## Computed minimum direct gaps of crystals that contain gallium

For 7 crystals that contain gallium we compute the minimum direct gaps with optB88-vdW in VASP. The table gives the values. We first relax all structures with PBE and then run the calculations on them. Unlike the other columns, the mean atomic mass results from the formula alone.

| crystal | structure | mean atomic mass (u) | minimum direct gap (eV) |
|---|---|---|---|
| Al3GaO6 | R3 | 24.67 | 4.686 |
| Sc3GaO6 | R3 | 30.06 | 4.325 |
| GaBO3 | R-3c | 25.71 | 3.857 |
| AlGa2N3 | P6_3mc | 34.74 | 2.360 |
| AlGa6N7 | C2/m | 38.81 | 0.841 |
| GaInN2 | Pmc2_1 | 53.14 | 0.398 |
| Al3GaInAs5 | R3m | 64.01 | 0.232 |

Sorting by minimum direct gap, we find that the mean atomic mass mostly falls as the minimum direct gap rises. A comparison of Sc3GaO6 and GaBO3 runs against this tendency. Sc3GaO6 has the larger minimum direct gap of the two (4.325 eV against 3.857 eV), while its mean atomic mass (30.06 u) is higher than that of GaBO3 (25.71 u).

For the 3 crystals that contain oxygen, the mean minimum direct gap is 4.289 eV, compared with 0.958 eV for the rest. Among the crystals, Al3GaO6 reaches the largest minimum direct gap with 4.686 eV, while Al3GaInAs5 shows the smallest minimum direct gap with 0.232 eV.